Density, mean nearest-neighbour distance and formation energy for crystals that contain silicon

For 12 crystals that contain silicon, density, mean nearest-neighbour distance and formation energy were calculated with rVV10, using the unnamed code. The atomic mass column is taken from the chemical formula alone.

| crystal | structure | density (g/cm³) | mean atomic mass (u) | mean nearest-neighbour distance (Å) | formation energy (eV/atom) |
|---|---|---|---|---|---|
| GeSiC2 | P-6m2 | 3.3 | 31 | 1.837 | 0.5214 |
| SiC | P6_3mc | 3.1 | 20 | 1.901 | −0.2645 |
| TiSi3SnC3 | P3m1 | 4.4 | 36 | 2.044 | 0.0418 |
| TaSi2SnC2 | P3m1 | 7.1 | 63 | 2.085 | 0.2344 |
| NbSi4Ge2C3 | P3m1 | 4.4 | 39 | 2.103 | 0.1209 |
| SiGeS4 | I4_1/a | 2.9 | 38 | 2.188 | −0.5611 |
| NbSiSnC | P3m1 | 6.1 | 63 | 2.249 | 0.5366 |
| ZnAl2SiAs4 | I-42m | 4.0 | 56 | 2.437 | −0.3318 |
| ZnSiSe3 | R-3 | 4.9 | 66 | 2.438 | −0.3142 |
| SiTeBr2 | C2/m | 4.6 | 79 | 2.532 | −0.2203 |
| SiSbTe3 | R-3 | 5.3 | 107 | 2.638 | −0.0968 |
| Si2Te5SeC | P3m1 | 5.5 | 87 | 2.756 | 0.5373 |

Si2Te5SeC has the largest mean nearest-neighbour distance in the table, 2.756 Å, and GeSiC2 the smallest, 1.837 Å. The mean nearest-neighbour distance and the mean atomic mass tend to rise together: a larger mean nearest-neighbour distance mostly comes with a higher mean atomic mass. An exception: SiGeS4 has a larger mean nearest-neighbour distance than TaSi2SnC2 (2.188 Å against 2.085 Å), while its mean atomic mass is lower (38 u against 63 u).